For 16 crystals of space group Cm we calculated the effective electron mass, effective hole mass, minimum direct gap and formation energy with LDA, using SIESTA, and the results are collected in the following table.

| crystal | electron mass (mₑ) | hole mass (mₑ) | minimum direct gap (eV) | formation energy (eV/atom) |
|---|---|---|---|---|
| ScAlGa2O6 | 0.387 | 5.02 | 3.479 | -3.03 |
| Mg3ZnO4 | 0.313 | 2.07 | 2.542 | -2.81 |
| ScAl2GaN4 | 0.314 | 2.21 | 3.524 | -1.72 |
| CaMg2CdS4 | 0.241 | 1.72 | 2.658 | -1.45 |
| Al2PN | 0.300 | 0.43 | 0.644 | -1.04 |
| Ga2In2SeS3 | 0.129 | 0.24 | 0.841 | -0.64 |
| Ga3Se2S | 0.125 | 0.23 | 0.938 | -0.63 |
| GaInSeS | 0.200 | 0.29 | 1.255 | -0.58 |
| Cd4TeS3 | 0.090 | 0.23 | 0.424 | -0.56 |
| In3Se2S | 0.066 | 0.11 | 0.320 | -0.55 |
| ZnCd3Se4 | 0.060 | 0.16 | 0.652 | -0.52 |
| Cd4TeSe2S | 0.059 | 0.15 | 0.455 | -0.49 |
| Al2Ga2InAs5 | 0.052 | 0.13 | 0.786 | -0.37 |
| Zn3Cd3Te5S | 0.081 | 0.19 | 0.669 | -0.32 |
| Al2In4As3P3 | 0.069 | 0.14 | 0.800 | -0.32 |
| ZrSiC2 | 2.377 | 0.74 | 0.569 | -0.13 |

ScAl2GaN4 has the largest minimum direct gap here, 3.524 eV, while In3Se2S has the smallest minimum direct gap, 0.320 eV. On the whole, the minimum direct gap goes up with the effective hole mass: where the effective hole mass is larger, the minimum direct gap tends to be larger too. Not every pair fits. Cd4TeS3 has an effective hole mass of 0.23 mₑ and Al2Ga2InAs5 one of 0.13 mₑ, so the effective hole mass of Cd4TeS3 is larger, but the minimum direct gap of Cd4TeS3 is smaller: 0.424 eV, compared with 0.786 eV for Al2Ga2InAs5.